Table of band gap, volume per atom and effective electron mass, crystals of four elements

This table covers 14 crystals of four elements. The columns give band gap, volume per atom and effective electron mass, calculated with r2SCAN in VASP 6.6.1.

| crystal | band gap (eV) | volume per atom (Å³) | electron mass (mₑ) |
|---|---|---|---|
| GaInHgSe4 (I-4) | 1.213 | 27.5 | 0.13 |
| Sc4ZnAs4S (R3m) | 1.558 | 26.7 | 3.91 |
| HfTiGe2O8 (C2/m) | 1.971 | 10.4 | 0.55 |
| CdAg2SnS4 (Pmn2_1) | 0.733 | 24.6 | 0.13 |
| KNaSb2O6 (R3) | 3.430 | 14.4 | 0.43 |
| La2AlBiO6 (C2/m) | 2.756 | 13.7 | 1.10 |
| Mg6SiTe2C (Fm-3m) | 1.171 | 21.2 | 0.32 |
| Ba2SrNb2O8 (R-3m) | 5.085 | 17.0 | 0.45 |
| HfGe2SnO8 (I-4) | 3.158 | 10.3 | 0.31 |
| CsNb2InO7 (P4/mmm) | 0.487 | 15.3 | 0.74 |
| Y3Sc2BN6 (Cm) | 0.940 | 13.1 | 0.48 |
| YSc2In3N6 (Cm) | 1.499 | 12.6 | 0.17 |
| V4Fe4Bi3Sb (P-43m) | 0.586 | 16.8 | 0.64 |
| ZnCdW2O8 (P2) | 3.337 | 11.9 | 1.96 |

The effective electron mass varies without clear relation to the volume per atom. The mean effective electron mass is 1.52 mₑ for the 3 crystals that contain scandium. It is 0.61 mₑ for the rest.